The band gap and elastic constant C12 listed here for 6 crystals of space group Pa-3 are calculated values (rVV10, the unnamed code).

```
crystal	band gap (eV)	C12 (GPa)
Te2C	1.04	8.66
PdTe2	0.00	55.33
CS2	2.92	7.34
PdSe2	0.00	75.18
PdS2	0.00	95.79
Se2C	2.14	7.91
```

Sorting by elastic constant C12 roughly reverses the order by band gap, with smaller band gaps mostly among crystals of higher elastic constant C12. The 3 crystals that contain palladium have a mean band gap of 0.00 eV, the others one of 2.03 eV.